### Computed volume per atom and effective electron mass for crystals that contain zinc

For 12 crystals that contain zinc, we calculated the volume per atom and effective electron mass with PBE, using CP2K 2026.2. The results are collected in the table below.

| crystal | volume per atom (Å³) | electron mass (mₑ) |
|---|---|---|
| Zn2Cd2Te2SeS (Pmm2) | 28.92 | 0.1 |
| ZnCd2HgS4 (P3m1) | 24.85 | 0.1 |
| ZnSe (P6_3mc) | 23.79 | 0.1 |
| CdZnS2 (P3m1) | 23.28 | 0.1 |
| ZrZn2Cu4GeS8 (Amm2) | 19.86 | 0.2 |
| CaZn3O4 (R3m) | 13.76 | 0.2 |
| MgZnO2 (R3m) | 12.47 | 0.2 |
| Zn2SiGeN4 (Pc) | 11.18 | 0.2 |
| Mg3ZnO4 (Pm-3m) | 9.94 | 0.3 |
| RbZnF3 (cubic perovskite) | 14.84 | 0.5 |
| Ca2ZnN2 (I4/mmm) | 16.46 | 1.3 |
| ZrTiZn2O6 (R-3) | 11.37 | 3.2 |

A larger effective electron mass is mostly accompanied by a smaller volume per atom in this set, though not in every case. Ca2ZnN2 runs against this trend. Its effective electron mass is larger than that of Zn2SiGeN4 (1.3 mₑ against 0.2 mₑ), yet its volume per atom is larger (16.46 Å³ against 11.18 Å³).

The largest volume per atom in the table belongs to Zn2Cd2Te2SeS (28.92 Å³), and the smallest to Mg3ZnO4 (9.94 Å³). The 3 crystals that contain cadmium have a mean volume per atom of 25.68 Å³, the others one of 14.85 Å³.